## Crystals that contain oxygen: mean nearest-neighbour distance and effective electron mass

For 16 crystals that contain oxygen, mean nearest-neighbour distance and effective electron mass were calculated with PBEsol, using VASP. The results are collected below. Mean atomic masses are taken from the formulas, not from the calculations.

```
crystal         structure  mean nearest-neighbour distance (Å)  electron mass (mₑ)  mean atomic mass (u)
ScAl3Cd2O8           R-3m                               1.9775               0.313                 34.19
Ta3VN4O4               Cm                               1.8933               1.157                 59.48
BaHfTi2O7            Imma                               2.0096               1.017                 47.60
Na2Li2TaNb3O12         R3                               1.9673               1.188                 35.58
Ag3SbO3               R3c                               2.0768               1.230                 70.48
Rb2MgC2O6            R-3m                               1.6473               1.223                 28.66
BaGaBH2O3          P6_3/m                               1.6604               0.641                 33.48
TaSb2PO10            Amm2                               1.7790               0.482                 43.96
Pb3As2O8               C2                               1.8781               1.219                 69.19
Cs6I4O               R-3c                               3.2224               0.332                120.10
ScI3O9               P6_3                               1.8491               1.137                 43.82
MgAs2O6              C2/m                               1.7408               0.420                 30.02
AlGaCu2O4            P312                               1.8755               0.554                 35.97
Cd4SiSnO8            C2/m                               1.9750               0.184                 51.74
NaFeAs2O6              R3                               1.8678               1.457                 32.47
BaCaTi2O6            Cmcm                               2.0888               0.606                 36.91
```

Mean nearest-neighbour distance and effective electron mass do not appear to be linked in any clear way here. The mean nearest-neighbour distance hardly separates Pb3As2O8 (1.8781 Å) from AlGaCu2O4 (1.8755 Å), while the effective electron mass does, with 1.219 mₑ against 0.554 mₑ.